Calculations with PBEsol in VASP gave the maximum atomic spin moment, volume per atom and degree of spin polarisation near the Fermi level for 11 crystals that contain germanium, which are tabulated below.

```
crystal      structure  max. spin moment of an atom (μB)  volume per atom (Å³)  degree of spin polarisation (%)
Ti3V3Si2Ge       P-62m                              0.48                 14.34                            40.40
Co3Ge       Cu3Au type                              0.95                 10.86                            56.44
Co4NiGe          P-6m2                              1.45                 10.88                            61.77
ScFeGe           P-62m                              1.67                 15.26                            52.09
FeNi2Ge         P4/mmm                              2.07                 11.18                            64.52
MnFe6Ge         P4/mmm                              2.44                 10.97                            21.03
Mn2Cu2GeSb        Pmm2                              3.01                 14.66                             3.92
MnRh2Ge        Heusler                              3.63                 13.47                             6.10
EuPtGe3           I4mm                              6.51                 19.60                            59.02
GdCrGe3       P6_3/mmc                              6.66                 17.55                            63.02
Gd2MgGe2        P4/mbm                              6.82                 22.22                             4.47
```

Within this set of crystals, the degree of spin polarisation near the Fermi level showed no clear dependence on the volume per atom. Of the crystals listed, FeNi2Ge had the highest degree of spin polarisation near the Fermi level (64.52 %) and Mn2Cu2GeSb the lowest (3.92 %). A mean degree of spin polarisation near the Fermi level of 10.35 % was found for the 3 crystals that contain manganese, and one of 50.22 % for the rest. For Co4NiGe and MnFe6Ge, the volume per atom was almost equal (10.88 Å³ against 10.97 Å³), whereas the degree of spin polarisation near the Fermi level differed clearly (61.77 % against 21.03 %).